The table lists the maximum atomic spin moment and maximum gap near the Fermi level of 8 point defects in crystals that contain oxygen, calculated with vdW-DF2 in SIESTA. Structural relaxation was done separately, with r2SCAN, before these calculations.

```
crystal    crystal structure                            defect  max. spin moment of an atom (μB)  max. gap near the Fermi level (eV)
NiMoO4                  P2/c         F-doped, cell of 24 atoms                               1.4                               0.315
LiLa2FeO6                R-3  O interstitial, cell of 41 atoms                               2.3                               0.626
TaNbO5                    Pm         N-doped, cell of 28 atoms                               0.8                               0.795
Rb3NbO8                I-42m         N-doped, cell of 24 atoms                               0.7                               1.589
Mg5ZnO6                 C2/m         N-doped, cell of 24 atoms                               0.5                               2.971
MgScGaO4                Imma      Mg vacancy, cell of 27 atoms                               0.5                               2.574
MoO3                  P2_1/c        Lu-doped, cell of 32 atoms                               0.8                               0.918
MgCdSn2O6                 R3         V-doped, cell of 40 atoms                               0.9                               1.857
```

N-doped Mg5ZnO6 shows the largest maximum gap near the Fermi level in the table, 2.971 eV, while F-doped NiMoO4 shows the smallest, 0.315 eV. In general, the maximum gap near the Fermi level is smaller where the maximum atomic spin moment is larger. V-doped MgCdSn2O6 does not follow this tendency: its maximum atomic spin moment is larger than that of N-doped TaNbO5 (0.9 μB compared with 0.8 μB), yet its maximum gap near the Fermi level is larger (1.857 eV compared with 0.795 eV). Of the crystals in the table, 3 contain magnesium. Their mean maximum gap near the Fermi level is 2.467 eV, while the others average 0.849 eV.